# Elastic constant C12, elastic constant C33 and transverse speed of sound across crystals that contain tantalum

We calculate the elastic constant C12, elastic constant C33 and transverse speed of sound of 14 crystals that contain tantalum with PET-MAD-S 1.6, using UPET 0.3.1, and collect the results in the table below.

| crystal | structure | C12 (GPa) | C33 (GPa) | transverse speed of sound (km/s) |
|---|---|---|---|---|
| Ta3Nb2 | I4/mmm | 107.88 | 148 | 1.376 |
| TaV6 | I4/mmm | 107.77 | 206 | 1.845 |
| TaPd8 | I4/mmm | 89.62 | 223 | 2.208 |
| Ta4Cu3 | P6/mmm | 125.56 | 313 | 2.715 |
| TaSF2 | P4/mmm | 21.63 | 370 | 2.829 |
| Ta4CN | P312 | 158.99 | 393 | 2.864 |
| TaNbN | P31m | 142.34 | 330 | 2.872 |
| Ta2C | P-31m | 176.89 | 428 | 3.035 |
| TaSi | I4_1md | 164.81 | 236 | 3.106 |
| Hf2TaC3 | P-3m1 | 117.06 | 400 | 3.502 |
| Hf2TaC3 | I4/mmm | 181.73 | 557 | 3.518 |
| TaWSi2Ge2 | P4mm | 100.46 | 401 | 3.658 |
| Ta2NbN3 | P-62c | 207.82 | 603 | 3.762 |
| Sc2TaNbN4 | P-6m2 | 128.03 | 495 | 4.793 |

The elastic constant C33 and the transverse speed of sound follow a common tendency, with a higher elastic constant C33 generally going with a higher transverse speed of sound. The tendency does not hold for TaSF2 and TaSi. With an elastic constant C33 of 370 GPa, TaSF2 exceeds TaSi (236 GPa) in this respect, but its transverse speed of sound of 2.829 km/s is lower than that of TaSi, which is 3.106 km/s.

Ta2C also departs from the trend. It has the higher elastic constant C33 (428 GPa against 400 GPa for Hf2TaC3 (P-3m1)), yet its transverse speed of sound is lower (3.035 km/s against 3.502 km/s). The elastic constant C33 ranges from 148 GPa for Ta3Nb2 to 603 GPa for Ta2NbN3.